Density, lattice parameter a and formation energy of crystals of space group Pmm2 that contain sulfur

This entry records density, lattice parameter a and formation energy for 12 crystals of space group Pmm2 that contain sulfur. None of the values are measured: each comes from a WC calculation in SIESTA.

\begin{tabular}{lrrr}
\hline
crystal & density (g/cm³) & a (Å) & formation energy (eV/atom) \\
\hline
Cd4TeS3 & 5.2 & 4.251 & -0.55 \\
BaSnTeS & 5.2 & 4.272 & -1.11 \\
BaCrTeS & 5.2 & 4.378 & -1.13 \\
Ge4TeSe2S & 5.4 & 3.981 & -0.23 \\
Sn4TeSe2S & 6.0 & 4.253 & -0.44 \\
BaNiTeS & 6.0 & 4.530 & -1.04 \\
GePbSeS & 6.3 & 4.049 & -0.40 \\
ZnPbSeS & 6.3 & 4.100 & -0.43 \\
SnPbSeS & 6.7 & 4.225 & -0.55 \\
SnPb3S4 & 7.0 & 4.164 & -0.62 \\
SnPb3Se2S2 & 7.4 & 4.240 & -0.59 \\
Pb4TeSe2S & 8.0 & 4.361 & -0.53 \\
\hline
\end{tabular}

The largest lattice parameter a in the table belongs to BaNiTeS (4.530 Å), and the smallest to Ge4TeSe2S (3.981 Å). Taken across the table, the crystals with the larger lattice parameter a mostly show the lower formation energy. Compare Sn4TeSe2S and SnPb3S4. Although Sn4TeSe2S has the larger lattice parameter a (4.253 Å, with 4.164 Å for SnPb3S4), its formation energy is higher, at -0.44 eV/atom against -0.62 eV/atom. The same happens with Pb4TeSe2S and SnPb3Se2S2. With 4.361 Å for Pb4TeSe2S against 4.240 Å for SnPb3Se2S2, Pb4TeSe2S has the larger lattice parameter a, and still its formation energy (-0.53 eV/atom) is higher than that of SnPb3Se2S2 (-0.59 eV/atom).